Crystals of four elements: formation energy, volume per atom, density and band gap

Below, 10 crystals of four elements are listed together with their formation energy, volume per atom, density and band gap. All values were obtained from calculations with MS2 in VASP.

| crystal | structure | formation energy (eV/atom) | volume per atom (Å³) | density (g/cm³) | band gap (eV) |
|---|---|---|---|---|---|
| Ca2SnPI3 | P4/mmm | -1.1054 | 33.81 | 4.3 | 0.000 |
| NbWSiGe | Pmm2 | -0.0758 | 15.75 | 9.9 | 0.000 |
| Ca2SnPBr3 | P4/mmm | -1.4107 | 29.45 | 3.8 | 0.000 |
| NaNdMgHg | F-43m | -0.0802 | 26.69 | 6.1 | 0.000 |
| GaInSbN | Pmm2 | 0.0948 | 20.56 | 6.5 | 0.000 |
| HgPb5Te3S3 | P3m1 | -0.1731 | 37.22 | 6.4 | 0.225 |
| HfTiSi2O8 | I-4m2 | -3.1485 | 10.22 | 5.6 | 2.979 |
| KLiNb2O6 | R3 | -2.6645 | 12.69 | 4.3 | 3.024 |
| CaZr2PbO6 | I-42m | -3.0347 | 13.51 | 6.5 | 3.392 |
| K3NaTe2O6 | P-3 | -1.6152 | 18.47 | 3.7 | 3.747 |

A general tendency is observed for the formation energy to fall as the band gap rises. An exception is formed by K3NaTe2O6 and HfTiSi2O8: K3NaTe2O6 has the larger band gap (3.747 eV against 2.979 eV), yet its formation energy is higher (-1.6152 eV/atom against -3.1485 eV/atom). The mean band gap is 3.285 eV among the 4 crystals that contain oxygen and 0.037 eV among the others.